Listed below are 11 point defects in crystals that contain titanium together with their maximum shift of a host atom, maximum gap near the Fermi level and defect formation energy, as calculated in VASP 6.6.1 at the PBE level.

```
crystal    crystal structure                                                                 defect  max. shift of a host atom (Å)  max. gap near the Fermi level (eV)  defect formation energy (eV)
Ba2ZrTiO6               P4mm                             O vacancy (next to 2 Zr), cell of 29 atoms                            0.1                                 2.1                          6.53
TiSi3O8                 C2/m                              O vacancy (site 3 of 3), cell of 35 atoms                            0.1                                 0.8                          5.87
HfTiPb2O6               P4mm                             O vacancy (next to 1 Hf), cell of 29 atoms                            0.5                                 1.2                          5.02
TiO2                P4_2/mnm                                       N interstitial, cell of 25 atoms                            0.7                                 0.8                          4.58
ZrTiPb2O6               P4mm                                           Pb vacancy, cell of 29 atoms                            0.7                                 1.8                          3.98
TiPtSi                 I-4m2  Pt vacancy, −0.8% biaxial strain in the (001) plane, cell of 23 atoms                            0.3                                 0.6                          3.32
BaSrTi2O6             P4/mmm                                       H interstitial, cell of 31 atoms                            0.7                                 2.0                          2.66
Ba2TiPbO6              Fm-3m                                            O vacancy, cell of 29 atoms                            0.5                                 0.8                          2.11
Hf3TiO8                I-42m                                      Ti interstitial, cell of 25 atoms                            0.2                                 2.3                          1.93
SrTiO3                  P4mm                                      Li interstitial, cell of 41 atoms                            0.4                                 2.0                          0.80
TiSn3S8                 R-3m                                       H interstitial, cell of 25 atoms                            0.3                                 0.6                         −0.09
```

In this table there is no clear relation between the maximum gap near the Fermi level and the defect formation energy. The defects are neutral, and their energies refer to atoms exchanged with the pure elements.